### Crystals of space group Pm that contain silicon: computed mean nearest-neighbour distance and lattice parameter b

The table lists the mean nearest-neighbour distance and lattice parameter b of 10 crystals of space group Pm that contain silicon, which we calculate with PBE in GPAW 26.7.0.

| crystal | mean nearest-neighbour distance (Å) | b (Å) |
|---|---|---|
| Hf3Ta5Si8 | 2.533 | 3.80 |
| HfNb3Si3Ge | 2.551 | 3.78 |
| Ti2NiPtSi4 | 2.412 | 3.67 |
| Pt4Si3Ge | 2.452 | 3.65 |
| Pd4Si3Ge | 2.468 | 3.51 |
| CoNiPt2Si4 | 2.331 | 3.43 |
| Ni4Si3Ge | 2.303 | 3.42 |
| CoPd3Si3Ge | 2.401 | 3.39 |
| TiCo2PtSi4 | 2.353 | 3.23 |
| Si3Sn4C | 2.309 | 3.20 |

- Crystals with a larger mean nearest-neighbour distance mostly have a larger lattice parameter b as well.
- A case that does not fit is the comparison of Pd4Si3Ge (mean nearest-neighbour distance 2.468 Å, lattice parameter b 3.51 Å) with Ti2NiPtSi4 (mean nearest-neighbour distance 2.412 Å, lattice parameter b 3.67 Å), where the larger mean nearest-neighbour distance is accompanied by a smaller lattice parameter b.
- The lattice parameter b rises steadily through the series Ni4Si3Ge 3.42 Å, Pd4Si3Ge 3.51 Å, Pt4Si3Ge 3.65 Å, in which one element descends its group.
- Averaging over the 3 crystals that contain cobalt, we obtain a lattice parameter b of 3.35 Å. The remaining crystals average 3.58 Å.